# Crystals of space group R-3m: degree of spin polarisation near the Fermi level, net spin moment per atom and Fermi velocity

For 11 crystals of space group R-3m, the degree of spin polarisation near the Fermi level, net spin moment per atom and Fermi velocity were calculated with PBE using FLEUR MaX-R8.1, and the results are given below. The geometries had been relaxed with a different method, PBEsol, prior to these calculations.

```
crystal  degree of spin polarisation (%)  net moment per atom (μB)  mean Fermi velocity (×10⁵ m/s)
GdGa                                  26                     3.581                             4.7
FeAu                                  69                     1.428                             3.8
FeCoNi2                               62                     1.344                             3.1
LiDySe2                              100                     1.250                             0.2
CoPt                                  64                     1.053                             4.1
KNdTe2                               100                     0.750                             0.9
CoNi2Ru                               33                     0.639                             2.9
FeW3                                  30                     0.546                             4.6
NiPt                                  64                     0.494                             3.4
MnW3                                  39                     0.313                             4.5
ZrCoN2                                92                     0.243                             2.8
```

Crystals with a higher degree of spin polarisation near the Fermi level mostly had a lower Fermi velocity. CoPt was an exception when compared with CoNi2Ru. Its degree of spin polarisation near the Fermi level was higher, 64 % against 33 %, and yet its Fermi velocity was higher, 4.1 ×10⁵ m/s against 2.9 ×10⁵ m/s. GdGa had the highest Fermi velocity in the table (4.7 ×10⁵ m/s), and LiDySe2 had the lowest Fermi velocity (0.2 ×10⁵ m/s).